For 9 films that contain aluminium, we calculated the band gap, ionisation energy and electron affinity with LDA, using GPAW, and collect the results here. Geometries were relaxed with PBEsol before the runs reported here.

```
crystal          crystal structure                     film  band gap (eV)  ionisation energy (eV)  electron affinity (eV)
Al2O3(0001)                      –  13 Å, Al at the surface          4.923                   6.893                     2.0
AlGaAsN(11-20)                P3m1                    3.6 Å          2.197                   5.695                     3.5
AlAuTe2(11-20)                P3m1                    4.4 Å          1.893                   5.444                     3.6
Al3SbAsP(010)                   Cm                    4.1 Å          1.751                   5.739                     4.0
ScAlN2(010)                   Pmmn                    6.5 Å          1.127                   4.300                     3.2
Al3AsP2(11-20)                P3m1                    9.8 Å          0.821                   5.725                     4.9
AlSb(110)              zinc blende                   13.1 Å          0.610                   5.040                     4.4
AlGa2P3(100)                  Imm2                    5.8 Å          0.359                   5.695                     5.3
Al2GaAs3(11-20)               P3m1                    6.0 Å          0.241                   5.340                     5.1
```

The largest band gap in the table belongs to Al2O3(0001) (4.923 eV), the smallest to Al2GaAs3(11-20) (0.241 eV). Crystals with a larger band gap tend to have a smaller electron affinity. Compare AlAuTe2(11-20) and ScAlN2(010): AlAuTe2(11-20) has the larger band gap, 1.893 eV against 1.127 eV, yet its electron affinity of 3.6 eV is larger than the 3.2 eV found for ScAlN2(010).